## Minimum direct gaps of crystals of space group P4/mmm that contain oxygen

The table lists minimum direct gaps for 12 crystals of space group P4/mmm that contain oxygen, calculated with LDA in CP2K. The mean atomic mass is not a calculated result. It follows from the formula.

| crystal | minimum direct gap (eV) | mean atomic mass (u) |
|---|---|---|
| Ca3MgO4 | 3.640 | 26.1 |
| Mg3ZnO4 | 3.614 | 25.3 |
| MgZnO2 | 2.978 | 30.4 |
| LaYGa2O6 | 2.909 | 46.3 |
| CaZr2PbO6 | 2.801 | 52.6 |
| La2ScGaO6 | 2.678 | 48.8 |
| TiGe3O6 | 1.767 | 36.2 |
| ZrTiGe2O6 | 1.447 | 38.0 |
| YBi2ClO4 | 1.343 | 75.8 |
| LaTi2CuO6 | 1.318 | 39.4 |
| TiSn3O6 | 1.152 | 50.0 |
| TiPb3O6 | 0.843 | 76.5 |

The table shows a tendency toward a smaller minimum direct gap in crystals with a higher mean atomic mass. The tendency does not hold for CaZr2PbO6 and LaTi2CuO6. Although the mean atomic mass of CaZr2PbO6 (52.6 u) is higher than that of LaTi2CuO6 (39.4 u), its minimum direct gap (2.801 eV) is larger than that of LaTi2CuO6 (1.318 eV).